## Calculated mean nearest-neighbour distance, formation energy, minimum direct gap and density of crystals that contain silicon

Listed below are 13 crystals that contain silicon with their mean nearest-neighbour distance, formation energy, minimum direct gap and density, as obtained from PBEsol calculations in the unnamed plane-wave code.

```
crystal            mean nearest-neighbour distance (Å)  formation energy (eV/atom)  minimum direct gap (eV)  density (g/cm³)
ZrSi3O8 (P3m1)                                   1.640                       −2.88                      4.6              2.1
ZrSiO4 (P-3m1)                                   1.746                       −2.86                      4.1              2.3
HfSiO4 (Cmc2_1)                                  1.676                       −3.05                      4.9              3.3
SiGeO4 (P2)                                      1.660                       −2.25                      4.3              3.5
TiSiC2 (P6_3mc)                                  1.912                       −0.11                      1.0              3.6
Si4GeC5 (I-4)                                    1.894                       −0.14                      2.0              3.8
LiCdAgSiS4 (I-4)                                 2.266                       −0.74                      2.0              3.8
Si5SnC6 (Cm)                                     1.896                       −0.03                      1.2              4.1
HfSi3C4 (P3m1)                                   1.919                       −0.11                      0.9              5.6
Zr3SiO8 (Pmmm)                                   2.053                       −2.96                      1.4              5.9
Li4Hg2SiGeO8 (Pm)                                1.830                       −1.81                      1.9              5.9
HfSiO4 (C2/m)                                    1.749                       −3.06                      4.8              6.3
SiPb2O4 (I4/mmm)                                 2.031                       −1.72                      2.1              9.4
```

The mean nearest-neighbour distance ranges from 1.640 Å for ZrSi3O8 to 2.266 Å for LiCdAgSiS4. A tendency is seen for the minimum direct gap to be smaller where the mean nearest-neighbour distance is larger. Against this tendency, the minimum direct gap of LiCdAgSiS4 (2.0 eV) is larger than that of TiSiC2 (1.0 eV), even though the mean nearest-neighbour distance of LiCdAgSiS4 (2.266 Å) is larger than that of TiSiC2 (1.912 Å).